The following values of maximum shift of a host atom, outward shift of the neighbours and density of states near the Fermi level for 15 molybdenum vacancies in crystals that contain nitrogen are calculated, not measured. The calculations used r2SCAN as implemented in VASP.

| crystal | crystal structure | defect | max. shift of a host atom (Å) | mean outward shift of neighbours (Å) | DOS within 0.4 eV of the Fermi level (states/eV per atom) |
|---|---|---|---|---|---|
| VMo3N4 | P-3m1 | Mo vacancy (site 1 of 2), cell of 31 atoms | 0.19 | 0.04 | 0.419 |
| MoN | P6_3/mmc | Mo vacancy (site 2 of 2), cell of 31 atoms | 0.10 | 0.01 | 0.383 |
| TaWMoN3 | R3 | Mo vacancy, cell of 23 atoms | 0.09 | 0.06 | 0.251 |
| HfMoN2 | P-6 | Mo vacancy (3-fold site), cell of 35 atoms | 0.07 | 0.05 | 0.268 |
| TiMo3CN3 | P3m1 | Mo vacancy (site 2 of 3), cell of 31 atoms | 0.29 | 0.08 | 0.425 |
| WMo7N8 | Cm | Mo vacancy (site 5 of 5), cell of 31 atoms | 0.14 | 0.00 | 0.373 |
| WMoN | I-4m2 | Mo vacancy, cell of 29 atoms | 0.19 | -0.04 | 0.474 |
| TaMoN2 | P-3m1 | Mo vacancy, cell of 35 atoms | 0.19 | 0.07 | 0.317 |
| Ti2NbMoN4 | P-3m1 | Mo vacancy, cell of 31 atoms | 0.20 | 0.06 | 0.605 |
| WMo3N4 | P-6m2 | Mo vacancy (site 2 of 2), cell of 31 atoms | 0.10 | 0.00 | 0.370 |
| TaMoCN | P3m1 | Mo vacancy (site 2 of 2), cell of 31 atoms | 0.14 | 0.06 | 0.354 |
| TaWMo2N4 | P2/m | Mo vacancy (site 1 of 2), cell of 31 atoms | 0.11 | 0.00 | 0.372 |
| TiMoN2 | P6_3/mmc | Mo vacancy, cell of 31 atoms | 0.28 | 0.10 | 0.491 |
| RuMoN2 | P6_3/mmc | Mo vacancy, cell of 31 atoms | 0.50 | 0.07 | 0.671 |
| W4MoN5 | P-6m2 | Mo vacancy, cell of 39 atoms | 0.14 | 0.00 | 0.437 |

The highest density of states near the Fermi level here belongs to the Mo vacancy in RuMoN2 (0.671 states/eV per atom), and the lowest to the Mo vacancy in TaWMoN3 (0.251 states/eV per atom). There is a broad tendency for the maximum shift of a host atom and the density of states near the Fermi level to rise together, with some exceptions. Compare the Mo vacancy in TaMoN2 and the Mo vacancy in MoN: the maximum shift of a host atom is larger for the Mo vacancy in TaMoN2 (0.19 Å as opposed to 0.10 Å), yet the density of states near the Fermi level of the Mo vacancy in TaMoN2 is lower, at 0.317 states/eV per atom against 0.383 states/eV per atom.